# Maximum atomic spin moments of crystals that contain iron

Below are 12 crystals that contain iron. Their maximum atomic spin moments were calculated with WC. The program was FLEUR MaX-R8.1. The crystal structures were relaxed beforehand with PBE. The mean atomic mass is not a result of the calculations. It follows from the formula.

| crystal | structure | mean atomic mass (u) | max. spin moment of an atom (μB) |
|---|---|---|---|
| Hf3NbFe8 | P3m1 | 89.59 | 1.708 |
| BiFeO3 | R3c | 62.56 | 3.642 |
| FeCoNiPd | P31m | 69.97 | 2.934 |
| FeCo6Pt7 | P4/mmm | 126.79 | 2.968 |
| MnFePt6 | P4/mmm | 160.16 | 3.753 |
| Fe3Ni2 | P4/mmm | 56.98 | 2.633 |
| Mn3Fe13 | P4/mmm | 55.67 | 2.338 |
| Cr3Fe3Sn2 | P-6m2 | 70.12 | 2.186 |
| MnFeCoNi | Pmmn | 57.10 | 2.669 |
| FeCo2Te4 | C2/m | 97.73 | 1.227 |
| Fe4Co3Ni | Cmmm | 57.36 | 2.769 |
| FeNi2 | P-6m2 | 57.74 | 2.478 |

For these crystals, knowing the mean atomic mass does not help to guess the maximum atomic spin moment. MnFePt6 has the largest maximum atomic spin moment, with 3.753 μB. FeCo2Te4 has the smallest, with 1.227 μB.